This file holds minimum direct gaps for 7 crystals of space group C2/m. The values come from r2SCAN calculations run in VASP. The structures used here come from an earlier relaxation with PBE. The mean atomic mass is given by the formula of each crystal. It is not a result of the calculations.

| crystal | mean atomic mass (u) | minimum direct gap (eV) |
|---|---|---|
| Na3Li2Cl5 | 26 | 6.116 |
| Ti3Bi4O12 | 62 | 2.847 |
| Mg2In2O5 | 40 | 2.316 |
| YSc2N3 | 37 | 0.936 |
| LaYN2 | 64 | 0.533 |
| Bi4TeSeO4 | 111 | 0.380 |
| Sb4TeSeO4 | 76 | 0.375 |

The minimum direct gap is largest for Na3Li2Cl5 and smallest for Sb4TeSeO4. The values are 6.116 eV and 0.375 eV. Sorting by mean atomic mass roughly reverses the order by minimum direct gap. Crystals with a higher mean atomic mass mostly have a smaller minimum direct gap. Compare Ti3Bi4O12 and YSc2N3. Ti3Bi4O12 has the higher mean atomic mass, 62 u against 37 u. But its minimum direct gap is larger, 2.847 eV against 0.936 eV.